This table gives the net spin moment per atom and band gap of 13 sheets that contain manganese. The values are results of calculations with LDA in GPAW. Each structure had first been relaxed with a different method, rev-vdW-DF2.

| crystal | form | net moment per atom (μB) | band gap (eV) |
|---|---|---|---|
| MnPSe3 | single layer | 0.910 | 0.000 |
| MnZnBr4 | 2 layers | 0.833 | 1.093 |
| MnPtS4 | single layer | 0.500 | 0.356 |
| Mn2AsPS6 | single layer | 0.400 | 0.177 |
| MnFeP2S6 | 2 layers | 0.789 | 0.000 |
| MnCl2 | single layer | 1.667 | 1.264 |
| MnH2O2 | single layer | 1.000 | 0.000 |
| MnI2 | 3 layers | 1.667 | 0.711 |
| MnSeS | single layer | 0.881 | 0.000 |
| MnGeCl6 | single layer | 0.625 | 0.573 |
| MnPS3 | 2 layers | 0.965 | 0.000 |
| MnSnP2S6 | single layer | 0.500 | 0.945 |
| TiMnI6 | single layer | 0.625 | 0.278 |

The table gives no sign of a clear link between the net spin moment per atom and the band gap. The mean net spin moment per atom is 0.672 μB among the 6 crystals that contain sulfur. It is 1.047 μB among all other entries.